**Elastic constant C13, basal-plane lattice thermal conductivity at 300 K and Young's modulus in a set of crystals that contain magnesium**

Below are 7 crystals that contain magnesium. Their elastic constant C13, basal-plane lattice thermal conductivity at 300 K and Young's modulus come from PET-MAD-S 1.6 calculations carried out in UPET.

| crystal | structure | C13 (GPa) | basal-plane lattice thermal conductivity at 300 K (W/(m K)) | Young's modulus (GPa) |
|---|---|---|---|---|
| MgZn3Se4 | I-42m | 46.19 | 14.88 | 68.5 |
| SrMg2Bi2 | P-3m1 | 17.37 | 4.20 | 55.2 |
| MgHgSe2 | P-4m2 | 40.26 | 1.78 | 42.0 |
| MgZn4O5 | I-4m2 | 128.71 | 40.28 | 113.7 |
| K2Mg2SbP | P4mm | 14.96 | 4.01 | 48.6 |
| Cs2Mg2SbP | P4mm | 12.81 | 2.33 | 38.6 |
| Mg3SeS2 | I-4m2 | 46.85 | 21.20 | 52.5 |

MgZn4O5 has the highest elastic constant C13 in the table, 128.71 GPa, and Cs2Mg2SbP the lowest, 12.81 GPa. The elastic constant C13 and the basal-plane lattice thermal conductivity at 300 K tend to rise together: a higher elastic constant C13 usually means a higher basal-plane lattice thermal conductivity at 300 K. For MgHgSe2 and K2Mg2SbP, the elastic constant C13 is 40.26 GPa and 14.96 GPa, and the basal-plane lattice thermal conductivity at 300 K is 1.78 W/(m K) and 4.01 W/(m K). Here the crystal with the higher elastic constant C13 has the lower basal-plane lattice thermal conductivity at 300 K, against the tendency.